Calculations with SevenNet-l3i5, run in SevenNet, provide the mean nearest-neighbour distance, formation energy and density of the 10 crystals that contain lanthanum below. The formula of each crystal fixes its mean atomic mass, so this column is not a calculated result.

```
crystal               mean nearest-neighbour distance (Å)  mean atomic mass (u)  formation energy (eV/atom)  density (g/cm³)
La2BiO2 (I4/mmm)                                     2.65                 103.8                      -2.704              7.2
LaGdO3 (P3m1)                                        2.37                  68.8                      -3.430              7.3
La2LuScO6 (Cm)                                       2.18                  59.4                      -3.476              6.2
CsLaNb2O7 (P4/mmm)                                   2.14                  51.8                      -2.762              5.2
La2TiPbO6 (R-3)                                      2.13                  62.9                      -2.808              6.8
LaTiNO2 (Pmma)                                       2.09                  46.6                      -2.689              6.2
LaNbO4 (Cmmm)                                        2.08                  49.3                      -2.858              5.4
La2MgGeO6 (R-3)                                      2.04                  47.1                      -2.842              6.5
LaAl2BiO6 (P4_2/mcm)                                 2.04                  49.8                      -2.678              7.5
La4B2N3O2 (Cm)                                       1.94                  59.2                      -1.853              6.7
```

In most pairs of crystals, the one with the larger mean nearest-neighbour distance also has the higher mean atomic mass. Against the trend, the mean atomic mass of LaTiNO2 is lower than that of La4B2N3O2, 46.6 u against 59.2 u, although its mean nearest-neighbour distance is larger, 2.09 Å against 1.94 Å. The table places La2BiO2 at the top in mean nearest-neighbour distance with 2.65 Å and La4B2N3O2 at the bottom with 1.94 Å.